Calculations with PBEsol in Quantum ESPRESSO 7.5 provided the gap between filled and empty levels and maximum atomic spin moment of 10 point defects in crystals that contain nickel, which are listed in the table below.

```
crystal    crystal structure                                                       defect  gap between filled and empty levels (eV)  max. spin moment of an atom (μB)
Sr2NiMoO6               I4/m                          Mo-on-Ni antisite, cell of 40 atoms                                     0.000                             1.525
NiS2O8                    R3                                   Cl-doped, cell of 33 atoms                                     0.190                             0.729
Sr2NiWO6                I4/m                                   Fe-doped, cell of 40 atoms                                     0.198                             1.569
CdNiO2                  R-3m                             O interstitial, cell of 33 atoms                                     0.000                             1.458
Ni2SiO4               spinel                                   Ge-doped, cell of 28 atoms                                     0.490                             1.550
RbNiCl3             P6_3/mmc                                 Cl vacancy, cell of 29 atoms                                     0.256                             1.436
NiSb2O4             P4_2/mbc                                   Ge-doped, cell of 28 atoms                                     0.000                             1.356
Sr2NiTeO6               I4/m                                   Ba-doped, cell of 30 atoms                                     0.100                             1.532
VCoNiSi3                 R3m  Co-on-Si antisite (next to 3 Co and 1 Ni), cell of 24 atoms                                     0.208                             1.011
Ni3TeO6                   R3                             O interstitial, cell of 41 atoms                                     0.017                             1.431
```

Here the gap between filled and empty levels varies without clear regard to the maximum atomic spin moment. The mean maximum atomic spin moment is 1.542 μB among the 3 crystals that contain strontium and 1.282 μB among the others.